**Chlorine-doped crystals: gap between filled and empty levels and maximum atomic spin moment**

The table lists gap between filled and empty levels and maximum atomic spin moment for 8 chlorine-doped crystals, calculated with PBE in VASP 6.6.1.

```
crystal    crystal structure                                                             defect  gap between filled and empty levels (eV)  max. spin moment of an atom (μB)
GeSe                       –                                  Cl-doped, sheet, cell of 32 atoms                                     0.000                               0.1
ZrHf2TiO8                 Pm                                         Cl-doped, cell of 24 atoms                                     0.471                               0.1
FeS2                    Pnnm  Cl-doped, +2% biaxial strain in the (001) plane, cell of 24 atoms                                     0.087                               0.2
ZrSiO4              I4_1/amd                                         Cl-doped, cell of 36 atoms                                     0.000                               0.3
Sr2VGaO6               Fm-3m                                         Cl-doped, cell of 40 atoms                                     0.060                               0.9
Li2CdSnS4             Pmn2_1                                         Cl-doped, cell of 32 atoms                                     0.248                               0.3
LiCoO2                  R-3m                                         Cl-doped, cell of 28 atoms                                     0.000                               0.3
BaTiH2Se2               Pmm2                                         Cl-doped, cell of 24 atoms                                     0.000                               0.3
```

No pattern connecting maximum atomic spin moment and gap between filled and empty levels emerges from this table.